The following table contains the mean nearest-neighbour distance, density, maximum zone-centre phonon frequency without LO shift and band gap of 10 crystals that contain chromium. All values are calculated, using PBEsol in CP2K.

\begin{tabular}{lrrrr}
\hline
crystal & mean nearest-neighbour distance (Å) & density (g/cm³) & max. phonon at Γ, no LO shift (cm⁻¹) & band gap (eV) \\
\hline
Cr3Re (P4/mmm) & 2.5065 & 11.72 & 331.35 & 0.00 \\
HfNbCr2Mo4 (P4/mmm) & 2.6840 & 10.50 & 282.07 & 0.00 \\
CrAuO2 (R-3m) & 2.0076 & 9.87 & 621.15 & 0.53 \\
LiCrRu2 (Heusler) & 2.5002 & 9.01 & 520.57 & 0.00 \\
MnCrTe2 (Pmma) & 2.8017 & 6.81 & 238.40 & 0.00 \\
CrAgO2 (R-3m) & 2.0115 & 6.73 & 609.46 & 0.34 \\
ZrCrN2 (P4/mmm) & 2.1911 & 6.62 & 565.54 & 0.00 \\
CrSi2 (P6\_222) & 2.4582 & 5.14 & 483.91 & 0.33 \\
LiCrO2 (R-3m) & 2.0278 & 4.31 & 561.38 & 1.22 \\
CsLiCrO4 (F-43m) & 1.9309 & 3.14 & 933.69 & 2.78 \\
\hline
\end{tabular}

The highest maximum zone-centre phonon frequency without LO shift in the table belongs to CsLiCrO4, at 933.69 cm⁻¹. The lowest belongs to MnCrTe2, at 238.40 cm⁻¹. In most cases, a crystal with a larger mean nearest-neighbour distance has a lower maximum zone-centre phonon frequency without LO shift. Comparing LiCrRu2 with CrSi2 gives a counterexample. The mean nearest-neighbour distance is larger for LiCrRu2 (2.5002 Å against 2.4582 Å), while the maximum zone-centre phonon frequency without LO shift is higher (520.57 cm⁻¹ against 483.91 cm⁻¹). For the 4 entries that contain oxygen, the maximum zone-centre phonon frequency without LO shift averages 681.42 cm⁻¹. The remaining entries average 403.64 cm⁻¹. Band gaps calculated with PBEsol are usually smaller than measured ones.